Listed below are 11 crystals that contain nickel together with their Debye temperature, longitudinal speed of sound and minimum optical phonon frequency. All values were calculated with PET-OMat-S using UPET 0.3.1.

| crystal | elastic Debye temperature (K) | longitudinal speed of sound (km/s) | min. optical phonon at Γ (cm⁻¹) |
|---|---|---|---|
| In3Ni3Sn2 (Pm) | 192.54 | 3.45 | 53 |
| LaIn2Ni (Cmmm) | 219.17 | 3.75 | 35 |
| NiAuSnSb (P3m1) | 220.25 | 3.66 | 73 |
| NiAg3 (Cu3Au type) | 237.04 | 3.88 | 107 |
| Ga2Ni3Sn2 (C2/m) | 298.54 | 4.29 | 67 |
| NiPdIr2Ge4 (Pm) | 306.86 | 4.48 | 77 |
| CrNiAs2 (P-3m1) | 354.29 | 4.91 | 158 |
| Fe2Ni3Pt3 (P4mm) | 356.93 | 4.31 | 95 |
| Mn2Fe3Ni3 (Pmm2) | 465.61 | 5.03 | 105 |
| NiSi (Pnma) | 471.41 | 6.46 | 157 |
| FeNi4 (C2/m) | 481.71 | 5.68 | 158 |

The Debye temperature of CrNiAs2, 354.29 K, is close to that of Fe2Ni3Pt3, 356.93 K. The minimum optical phonon frequency, however, is 158 cm⁻¹ for CrNiAs2 and 95 cm⁻¹ for Fe2Ni3Pt3. When the crystals are compared by Debye temperature, those with the higher values are mostly found to have a higher minimum optical phonon frequency too. An exception is found for NiPdIr2Ge4 and NiAg3: the Debye temperature of NiPdIr2Ge4 is higher (306.86 K against 237.04 K), yet its minimum optical phonon frequency is lower (77 cm⁻¹ against 107 cm⁻¹). Likewise, Mn2Fe3Ni3 is found to have a higher Debye temperature than CrNiAs2 (465.61 K and 354.29 K, respectively), yet a minimum optical phonon frequency that is lower (105 cm⁻¹ and 158 cm⁻¹). Averaged over the 3 crystals that contain tin, the minimum optical phonon frequency is 64 cm⁻¹. For the remaining crystals, the average is 112 cm⁻¹.